Debye temperature and bulk modulus of crystals that contain sulfur

Each row is one of 11 crystals that contain sulfur, and the columns give its Debye temperature and bulk modulus as calculated with PET-MAD-S 1.6 using UPET 0.3.1.

```
crystal              elastic Debye temperature (K)  bulk modulus (GPa)
CsRbSI3Br3 (R3m)                               115               10.94
Cs2CdAu4S4 (Ibam)                              126               29.14
Cd2HgSeS2 (I-4m2)                              172               53.64
CsRbSCl6 (P4_2/mmc)                            176               12.74
Si2Sn2Se7S (P1)                                190               20.72
Na2Bi2TeS3 (Cm)                                223               34.89
Cu3SbS4 (Amm2)                                 267               72.09
Mg3Zn6Cd3Se4S8 (Cm)                            273               60.85
NbCu3S4 (P-43m)                                306               40.21
HfTiMo2S8 (C2/m)                               337               51.68
Mg3Se2S (P-3m1)                                440               69.76
```

Compare the bulk modulus and Debye temperature columns: a higher bulk modulus tends to go with a higher Debye temperature. Not every pair follows this. For Cd2HgSeS2 and Na2Bi2TeS3 the bulk modulus is 53.64 GPa and 34.89 GPa, and the Debye temperature is 172 K and 223 K, so Cd2HgSeS2 has the higher bulk modulus but the lower Debye temperature. Likewise, Cu3SbS4 has a higher bulk modulus than HfTiMo2S8 (72.09 GPa and 51.68 GPa), while its Debye temperature is lower (267 K and 337 K). The 3 crystals that contain caesium have a mean bulk modulus of 17.61 GPa, the others one of 50.48 GPa.